# Single layers: density of states near the Fermi level, energy above the bulk, band gap and mean nearest-neighbour distance

The density of states near the Fermi level, energy above the bulk, band gap and mean nearest-neighbour distance of 8 single layers were calculated with LDA in CP2K 2026.2 and are listed below.

```
crystal  DOS within 0.2 eV of the Fermi level (states/eV per atom)  energy above the bulk (J/m²)  band gap (eV)  mean nearest-neighbour distance (Å)
TiMoS4                                                        0.55                         0.419          0.000                                 2.38
ZrCl                                                          0.25                         0.204          0.000                                 2.59
VSnS4                                                         0.44                         0.364          0.000                                 2.38
CaNiPI                                                        0.78                         0.184          0.000                                 2.59
In3Te4                                                        0.19                         0.257          0.000                                 2.90
TiSnSe4                                                       0.21                         0.231          0.000                                 2.56
YZrCl2                                                        0.97                         0.197          0.000                                 2.64
TiSeS                                                         0.27                         0.307          0.000                                 2.42
```

In most cases, the crystal with the higher energy above the bulk has the smaller mean nearest-neighbour distance. Counterexample: In3Te4 and CaNiPI. Energy above the bulk: 0.257 J/m² and 0.184 J/m². Mean nearest-neighbour distance: 2.90 Å and 2.59 Å. So In3Te4 has the higher energy above the bulk and yet the larger mean nearest-neighbour distance.